The elastic constant C11 and elastic constant C13 shown here were calculated for 9 crystals of three elements with UPET at the PET-MAD-S 1.6 level.

| crystal | C11 (GPa) | C13 (GPa) |
|---|---|---|
| AlTlAs2 (P4/mmm) | 86 | 33.58 |
| Y4AlN5 (R-3m) | 279 | 77.73 |
| CsRbCl2 (P4/mmm) | 40 | 6.38 |
| InAlSb2 (P-4m2) | 81 | 36.14 |
| CuIr2W (P4/mmm) | 417 | 211.75 |
| Zn2AsI (P3m1) | 84 | 6.85 |
| NaYF4 (R-3m) | 142 | 25.85 |
| LiGaSe2 (I-42d) | 52 | 32.30 |
| Al2GaH9 (P-3m1) | 116 | 38.47 |

For most crystals, the higher the elastic constant C11, the higher the elastic constant C13. The trend does not always hold. NaYF4 has a higher elastic constant C11 than InAlSb2 (142 GPa against 81 GPa), yet its elastic constant C13 is lower: 25.85 GPa compared with 36.14 GPa.